## Films that contain indium and their calculated surface energy and work function

The following table covers 10 films that contain indium. Their surface energy and work function are not measured values but results of PBE calculations that I carried out with GPAW.

| crystal | crystal structure | film | surface energy (J/m²) | work function (eV) |
|---|---|---|---|---|
| In4Au(110) | Ccce | 8.6 Å | 0.454 | 3.925 |
| InCu3O2(100) | P2 | 13.7 Å | 0.387 | 4.036 |
| InAgSn(010) | Cm | 10.6 Å | 0.443 | 4.055 |
| InBi(110) | zinc blende | 19.4 Å | 0.264 | 4.140 |
| InPdSn(11-20) | P3m1 | 3.4 Å | 0.620 | 4.164 |
| In2Bi(11-20) | P6_3/mmc | 5.5 Å | 0.261 | 4.207 |
| Al3InCu2(110) | Fmm2 | 4.3 Å | 0.894 | 4.335 |
| In2Ni3Sb2(001) | C2/m | 10.3 Å | 0.853 | 4.459 |
| InMo3Te3(0001) | P6_3/m | 4.6 Å | 0.748 | 4.563 |
| Lu2In3N5(001) | Immm | 8.3 Å | 1.786 | 4.653 |

A larger work function usually goes together with a higher surface energy in this table. Compared with In4Au(110), In2Bi(11-20) has a larger work function, 4.207 eV against 3.925 eV. Its surface energy, however, is lower: 0.261 J/m² for In2Bi(11-20) and 0.454 J/m² for In4Au(110).